**Calculated net spin moment per atom, formation energy and degree of spin polarisation near the Fermi level of crystals that contain lead**

The table lists the net spin moment per atom, formation energy and degree of spin polarisation near the Fermi level of 12 crystals that contain lead, which we calculate with PBEsol in VASP. The column for the mean atomic mass follows from each formula and needs no calculation.

| crystal | structure | net moment per atom (μB) | mean atomic mass (u) | formation energy (eV/atom) | degree of spin polarisation (%) |
|---|---|---|---|---|---|
| Sr2RuPbO6 | I4/m | 0.23 | 58.0 | -1.84 | 56.67 |
| SrZrRuPbO6 | I-4 | 0.20 | 58.3 | -2.25 | 99.92 |
| ZrRu2PbO6 | P4/mmm | 0.10 | 59.7 | -1.30 | 40.09 |
| VPb2AsO6 | P4/mmm | 0.11 | 63.6 | -1.53 | 63.11 |
| SrZrOsPbO6 | I-4 | 0.20 | 67.2 | -2.19 | 87.94 |
| VPb2SbO6 | P4/mmm | 0.16 | 68.3 | -1.59 | 81.67 |
| VPb2BiO6 | P4/mmm | 0.10 | 77.0 | -1.41 | 68.14 |
| Y2MnFePb2 | P-4m2 | 1.01 | 117.2 | -0.12 | 41.11 |
| Y2MnNiPb2 | P-4m2 | 0.72 | 117.6 | -0.29 | 43.28 |
| Y2MnCoPb2 | P-4m2 | 0.71 | 117.7 | -0.19 | 30.55 |
| La2MnCoPb2 | P-4m2 | 0.75 | 134.3 | -0.18 | 5.34 |
| Y2MnIrPb2 | P-4m2 | 0.62 | 139.9 | -0.31 | 30.09 |

Sorting by formation energy, we find that the degree of spin polarisation near the Fermi level mostly falls as the formation energy rises. A comparison of Y2MnFePb2 and Y2MnIrPb2 runs against this tendency. Y2MnFePb2 has the higher formation energy of the two (-0.12 eV/atom against -0.31 eV/atom), while its degree of spin polarisation near the Fermi level (41.11 %) is higher than that of Y2MnIrPb2 (30.09 %). The largest value of the degree of spin polarisation near the Fermi level belongs to SrZrRuPbO6 (99.92 %) and the smallest to La2MnCoPb2 (5.34 %). Going down the group in the series VPb2AsO6 63.11 %, VPb2SbO6 81.67 %, VPb2BiO6 68.14 %, we see no steady trend in the degree of spin polarisation near the Fermi level. For the 7 crystals that contain oxygen, the mean degree of spin polarisation near the Fermi level is 71.08 %, compared with 30.07 % for the rest.